# Computed bulk modulus and volume per atom in crystals that contain phosphorus

All bulk modulus and volume per atom values in the following table come from PBE calculations in CP2K. The table covers 9 crystals that contain phosphorus.

| crystal | structure | bulk modulus (GPa) | volume per atom (Å³) |
|---|---|---|---|
| TaNbP2 | P-6m2 | 192.9 | 16.0 |
| AlB3P4 | P-43m | 129.1 | 14.0 |
| NbP4 | P4/mmm | 121.6 | 16.8 |
| AlIn5P2N4 | Cm | 94.0 | 18.1 |
| HgSiPN | P3m1 | 86.2 | 17.8 |
| InBP2 | P3m1 | 80.5 | 18.5 |
| SnP | rock salt | 71.8 | 22.3 |
| Al4As3P | Amm2 | 70.1 | 23.0 |
| AuPS4 | I-4 | 24.3 | 24.1 |

On the whole, volume per atom falls as bulk modulus rises in this table, though not in every case. Compare TaNbP2 with AlB3P4: with bulk modulus values of 192.9 GPa and 129.1 GPa, the bulk modulus of TaNbP2 is higher. Its volume per atom, however, is larger, at 16.0 Å³ against 14.0 Å³. No crystal in the table has a bulk modulus above that of TaNbP2 (192.9 GPa) or below that of AuPS4 (24.3 GPa).